Survey of band gaps across crystals of two elements

Listed below are the band gaps of 12 crystals of two elements, as obtained from calculations at the LDA level with Quantum ESPRESSO 7.5. The crystal structures used in these calculations had previously been relaxed with r2SCAN+D3(BJ). It should be added that the mean atomic mass follows from the formula alone and is not an outcome of the calculations.

```
crystal,mean atomic mass (u),band gap (eV)
AlCl3 (C2/m),33.33,4.9
MgI2 (CdI2 type),92.70,3.4
CdCl2 (R-3m),61.10,3.1
PtO2 (CdI2 type),75.69,1.2
InSe (C2/m),96.90,0.8
SnI4 (P-43m),125.26,0.7
GeS2 (CdI2 type),45.58,0.5
CuSe (P4/nmm),71.26,0.0
ZrSe2 (I4_1/amd),83.06,0.0
ZnSe (NiAs type),72.18,0.0
Hf3Te2 (I4/mmm),158.13,0.0
TiS2 (R-3m),37.33,0.0
```

Averaged over the 4 crystals that contain selenium, the band gap is 0.2 eV. The remaining crystals average 1.7 eV. No consistent tendency in the band gap can be read from the mean atomic mass for this set of crystals.